Calculated distance to the site's neighbours, change in volume per atom, density of states near the Fermi level and maximum atomic spin moment of point defects in crystals that contain cobalt

The table lists the distance to the site's neighbours, change in volume per atom, density of states near the Fermi level and maximum atomic spin moment of 9 point defects in crystals that contain cobalt, calculated with PBEsol in the unnamed plane-wave code.

| crystal | crystal structure | defect | mean distance to neighbours (Å) | change in volume (%) | DOS within 0.4 eV of the Fermi level (states/eV per atom) | max. spin moment of an atom (μB) |
|---|---|---|---|---|---|---|
| Mn2Fe2Co | I4mm | Cu-doped, cell of 25 atoms | 2.4700 | −0.5 | 1.1 | 2.4 |
| GdCo5 | P6/mmm | Lu-doped, cell of 36 atoms | 2.9713 | −0.5 | 1.5 | 6.8 |
| Fe3Co10Ni | P3m1 | 16.7% Cr | 2.4352 | −0.2 | 1.2 | 2.1 |
| Al4CoNi3 | P4/mmm | Fe-doped, cell of 64 atoms | 2.4583 | 0.0 | 0.5 | 0.5 |
| LiCo2 | P6_3/mmc | 4.17% Ni | 2.3589 | 0.0 | 1.0 | 1.7 |
| NbAlCo2 | Heusler | Ni-doped, cell of 32 atoms | 2.5544 | 0.1 | 0.6 | 1.0 |
| CoRu | P3m1 | 6.25% Fe | 2.5708 | 0.1 | 1.1 | 1.8 |
| Co4Cu3 | P3m1 | 4.17% Ni | 2.4701 | 0.1 | 0.8 | 1.6 |
| Fe4CoNiPt2 | Cm | 25% Ag | 2.6401 | 0.5 | 0.9 | 2.8 |

Crystals with a larger maximum atomic spin moment tend to have a higher density of states near the Fermi level as well. One departure from this trend concerns Fe4CoNiPt2 with 25% Ag and CoRu with 6.25% Fe. Although the maximum atomic spin moment of Fe4CoNiPt2 with 25% Ag is larger (2.8 μB versus 1.8 μB), its density of states near the Fermi level is lower (0.9 states/eV per atom versus 1.1 states/eV per atom). The smallest maximum atomic spin moment, 0.5 μB, belongs to Fe-doped Al4CoNi3, and the largest, 6.8 μB, to Lu-doped GdCo5.